Point defects in crystals that contain iron, maximum atomic spin moment and density of states near the Fermi level

The 7 point defects in crystals that contain iron in the table are listed with their maximum atomic spin moment and density of states near the Fermi level. These were obtained from calculations with PW91 in FLEUR. The geometries come from an earlier relaxation with PBEsol.

```
crystal      crystal structure                                             defect  max. spin moment of an atom (μB)  DOS within 0.4 eV of the Fermi level (states/eV per atom)
TiFe                 CsCl type                                             25% Co                              0.66                                                        0.6
Ti3Fe5                   Im-3m                                           16.7% Co                              2.36                                                        0.7
Fe                        R-3m  11.1% Co, +4.5% biaxial strain in the (111) plane                              2.43                                                        0.8
Fe3PdN                   Pm-3m                                              25% O                              2.53                                                        0.9
Fe3Ni5PdPt3               Pmmm                                             20% Cu                              3.05                                                        0.9
Fe2Ni9Pt                P4/mmm                                           5.56% Cu                              2.83                                                        1.0
FeCo2Ni                 P4/mmm                                             25% Cu                              2.60                                                        1.1
```

In most cases, a crystal whose maximum atomic spin moment is larger also has a higher density of states near the Fermi level. Fe3Ni5PdPt3 with 20% Cu and FeCo2Ni with 25% Cu run against this tendency. Fe3Ni5PdPt3 with 20% Cu has the larger maximum atomic spin moment, 3.05 μB against 2.60 μB, but its density of states near the Fermi level, 0.9 states/eV per atom, is lower than the 1.1 states/eV per atom of FeCo2Ni with 25% Cu. The density of states near the Fermi level ranges from 0.6 states/eV per atom for TiFe with 25% Co to 1.1 states/eV per atom for FeCo2Ni with 25% Cu.